For 18 crystals that contain boron, I calculated the shear modulus, mean nearest-neighbour distance and Poisson's ratio with rVV10, using the unnamed plane-wave code. The values are collected below.

| crystal | structure | shear modulus (GPa) | mean nearest-neighbour distance (Å) | Poisson's ratio |
|---|---|---|---|---|
| B3AsN2 | P6_3/mmc | 31.30 | 1.6771 | 0.344 |
| BAs | zinc blende | 123.40 | 2.0933 | 0.134 |
| BP | zinc blende | 161.95 | 1.9768 | 0.120 |
| BN | P-6m2 | 92.80 | 1.4528 | 0.222 |
| B2PN | C2/m | 57.92 | 1.5663 | 0.234 |
| B6AsN5 | R32 | 65.85 | 1.5177 | 0.252 |
| BN | P6_3/mmc | 89.92 | 1.4525 | 0.227 |
| B3P2N | Cmcm | 53.56 | 1.5993 | 0.237 |
| BN | wurtzite | 376.80 | 1.5728 | 0.114 |
| BP | P-6m2 | 43.87 | 1.8580 | 0.235 |
| BN | rock salt | 276.84 | 1.7641 | 0.190 |
| AgBP2S6 | C2 | 10.20 | 2.0586 | 0.321 |
| GaBP2 | P-6m2 | 23.82 | 2.0990 | 0.293 |
| BN | R3m | 93.48 | 1.4528 | 0.221 |
| B6PN5 | R32 | 70.56 | 1.5043 | 0.245 |
| InBPN | P-6m2 | 24.45 | 1.9884 | 0.330 |
| BP | P6_3/mmc | 46.31 | 1.8582 | 0.227 |
| BP | R3m | 43.84 | 1.8583 | 0.234 |

On the whole, the shear modulus runs against the Poisson's ratio: where the Poisson's ratio is higher, the shear modulus is usually lower. An exception is B6AsN5: its Poisson's ratio (0.252) is higher than that of BP (R3m) (0.234), yet its shear modulus (65.85 GPa) is higher than that of BP (R3m) (43.84 GPa). The highest shear modulus in the table belongs to BN (wurtzite) (376.80 GPa), and the lowest to AgBP2S6 (10.20 GPa).